For each of 12 films with (001) faces, we calculated the ionisation energy, band gap and electron affinity with PBE, using VASP 6.6.1, and the results are collected in the table below. Before these calculations, the structures had been relaxed with another method, PBEsol.

<table>
<tr><th>crystal</th><th>crystal structure</th><th>film</th><th>ionisation energy (eV)</th><th>band gap (eV)</th><th>electron affinity (eV)</th></tr>
<tr><td>Na3Li2Cl5(001)</td><td>–</td><td>14 Å, Li at the surface</td><td>7.16</td><td>5.001</td><td>2.16</td></tr>
<tr><td>ZrSiO4(001)</td><td>I4_1/a</td><td>7.8 Å</td><td>7.41</td><td>4.221</td><td>3.18</td></tr>
<tr><td>CsI(001)</td><td>rock salt</td><td>3.8 Å</td><td>5.31</td><td>3.846</td><td>1.47</td></tr>
<tr><td>HfO2(001)</td><td>I4_1/amd</td><td>7.8 Å</td><td>5.91</td><td>3.761</td><td>2.15</td></tr>
<tr><td>SiO2(001)</td><td>rutile</td><td>8.0 Å</td><td>6.74</td><td>2.553</td><td>4.19</td></tr>
<tr><td>TiO2(001)</td><td>I4_1/amd</td><td>4.8 Å</td><td>6.12</td><td>1.841</td><td>4.28</td></tr>
<tr><td>Bi2O3(001)</td><td>Pccn</td><td>11.2 Å</td><td>5.53</td><td>1.731</td><td>3.80</td></tr>
<tr><td>PbS(001)</td><td>rock salt</td><td>11.8 Å</td><td>4.36</td><td>1.247</td><td>3.11</td></tr>
<tr><td>Si(001)</td><td>diamond</td><td>16.3 Å, H-capped</td><td>4.87</td><td>0.908</td><td>3.96</td></tr>
<tr><td>CdSnO3(001)</td><td>C2/m</td><td>21.1 Å</td><td>6.91</td><td>0.902</td><td>6.01</td></tr>
<tr><td>SnO2(001)</td><td>Pbcn</td><td>10.5 Å</td><td>7.27</td><td>0.655</td><td>6.61</td></tr>
<tr><td>GeTe(001)</td><td>rock salt</td><td>4.3 Å</td><td>4.28</td><td>0.358</td><td>3.92</td></tr>
</table>

SnO2(001) stands out with the largest electron affinity in the table (6.61 eV), while the smallest electron affinity belongs to CsI(001) (1.47 eV). A larger electron affinity and a smaller band gap tend to go together in these crystals, even if not every crystal fits the pattern. Not every pair follows this pattern. Compare SiO2(001) and PbS(001): SiO2(001) has the larger electron affinity, 4.19 eV to 3.11 eV, and still its band gap, 2.553 eV, is larger than the 1.247 eV of PbS(001). The mean electron affinity is 4.32 eV for the 7 crystals that contain oxygen and 2.92 eV for all other crystals in the table.